## Crystals of space group I4/mmm: Young's modulus, minimum optical phonon frequency and elastic constant C12

I ran SevenNet-0 calculations in SevenNet for 11 crystals of space group I4/mmm. The table gives the resulting Young's modulus, minimum optical phonon frequency and elastic constant C12 for each of them.

| crystal | Young's modulus (GPa) | min. optical phonon at Γ (cm⁻¹) | C12 (GPa) |
|---|---|---|---|
| Y4AlN5 | 237.3 | -342 | 93.8 |
| Ba4CdO5 | 73.6 | -162 | 41.7 |
| Li3SbO4 | 159.9 | -132 | 53.3 |
| Mg4CuS5 | 86.2 | -48 | 41.5 |
| Sr4Sb2O | 41.9 | 33 | 24.1 |
| Zr3Hf2N5 | 263.4 | 70 | 247.3 |
| Mg5SeS4 | 88.7 | 74 | 37.4 |
| Co2Au | 121.4 | 82 | 75.6 |
| Hf4CN2 | 222.6 | 92 | 132.1 |
| Hf2TiC3 | 380.1 | 112 | 213.4 |
| CoNi2Pd | 149.8 | 141 | 200.6 |

On the whole, elastic constant C12 rises with Young's modulus in this table, though not in every case. There are exceptions, such as Y4AlN5 and CoNi2Pd: Y4AlN5 has the higher Young's modulus (237.3 GPa against 149.8 GPa), yet its elastic constant C12 is lower (93.8 GPa against 200.6 GPa). A mean Young's modulus of 288.7 GPa holds for the 3 crystals that contain hafnium, and one of 119.9 GPa for all others. The Young's modulus ranges from 41.9 GPa for Sr4Sb2O up to 380.1 GPa for Hf2TiC3.

In the table of phonon frequencies, a negative entry stands for an imaginary frequency. When I see one, I take it to mean that the structure is not stable in this form.